**Results for films that contain oxygen: band gap, surface energy and maximum atomic spin moment**

In this experiment the band gap, surface energy and maximum atomic spin moment of 7 films that contain oxygen were computed with PBEsol, and VASP 6.6.1 was used for all runs. The table collects the results.

```
crystal	crystal structure	film	band gap (eV)	surface energy (J/m²)	max. spin moment of an atom (μB)
LaGdO3(11-20)	P3m1	5.7 Å	2.224	1.234	6.8
TaCrO4(100)	Pmn2_1	6.1 Å	0.384	1.194	2.8
V2O3(0001)	R-3c	4.7 Å	0.000	1.883	1.9
NiWO4(001)	P2/c	7.3 Å	0.270	1.411	1.5
BaY2NiO5(100)	Immm	3.7 Å	0.976	1.054	1.4
HfVO4(100)	P2_1	4.8 Å	0.235	1.230	0.9
MoO2(100)	rutile	11.5 Å	0.000	1.428	0.0
```

Of all crystals in the table, V2O3(0001) has the highest surface energy, at 1.883 J/m², and BaY2NiO5(100) the lowest, at 1.054 J/m². The surface energy and the band gap move mostly in opposite directions: a higher surface energy usually goes with a smaller band gap.

The surface energy of LaGdO3(11-20) is higher than that of TaCrO4(100), 1.234 J/m² compared with 1.194 J/m², and still its band gap is larger: 2.224 eV for LaGdO3(11-20), 0.384 eV for TaCrO4(100). LaGdO3(11-20) and HfVO4(100) have nearly the same surface energy, 1.234 J/m² and 1.230 J/m², but clearly different band gap: 2.224 eV against 0.235 eV.